### Data on crystals of the CsCl type: Fermi velocity and density of states near the Fermi level

For 13 crystals of the CsCl type, the Fermi velocity and density of states near the Fermi level given here were obtained from PW91 calculations carried out with FLEUR MaX-R8.1. The geometries were taken from an earlier relaxation with PBEsol.

```
crystal,mean Fermi velocity (×10⁵ m/s),DOS within 0.2 eV of the Fermi level (states/eV per atom)
MgAu,13.484,0.28
AlPd,9.987,0.31
CaHg,7.843,0.56
BePd,5.708,0.40
ScAl,4.463,0.41
BeNi,4.281,0.47
TiMo,4.222,1.68
BeCo,3.585,0.93
MnNi,3.475,0.77
TaRu,3.158,1.49
FePd,2.936,1.36
YZn,2.923,1.14
CoSi,2.529,0.87
```

There is a general tendency for the density of states near the Fermi level to be lower in crystals whose Fermi velocity is higher. The tendency does not hold for every pair. TiMo has the higher Fermi velocity (4.222 ×10⁵ m/s against 2.529 ×10⁵ m/s for CoSi), yet its density of states near the Fermi level of 1.68 states/eV per atom is higher than that of CoSi, at 0.87 states/eV per atom. The Fermi velocity ranges from 2.529 ×10⁵ m/s for CoSi up to 13.484 ×10⁵ m/s for MgAu.